The table lists the effective hole mass, effective electron mass and band gap of 6 crystals that contain tin, calculated with mTASK in VASP. The calculations used crystal structures that had been relaxed with HSE06. The mean atomic mass in the table is determined by the composition alone and is not an output of the calculations. It cannot be concluded from these calculations that all of the crystals can be made. Some have not been realized outside computation.

\begin{tabular}{lrrrr}
\hline
crystal & hole mass (mₑ) & electron mass (mₑ) & mean atomic mass (u) & band gap (eV) \\
\hline
SnSiO4 (P321) & 1.5 & 0.854 & 35.1 & 4.296 \\
Ba3SnO4 (Amm2) & 0.7 & 0.916 & 74.3 & 3.234 \\
ZnCdSn2O6 (R3) & 2.0 & 0.226 & 51.1 & 2.569 \\
CdSnO3 (R3c) & 2.0 & 0.213 & 55.8 & 2.411 \\
Mg2SiSnAs4 (I-4) & 0.4 & 0.487 & 61.9 & 2.246 \\
Cd2Sn2AsP3 (C2) & 0.2 & 0.093 & 78.8 & 1.245 \\
\hline
\end{tabular}

For most pairs of crystals in the table, the one with the higher mean atomic mass has the smaller effective hole mass. An exception is CdSnO3: its mean atomic mass is higher than that of SnSiO4 (55.8 u against 35.1 u), yet its effective hole mass is larger (2.0 mₑ against 1.5 mₑ).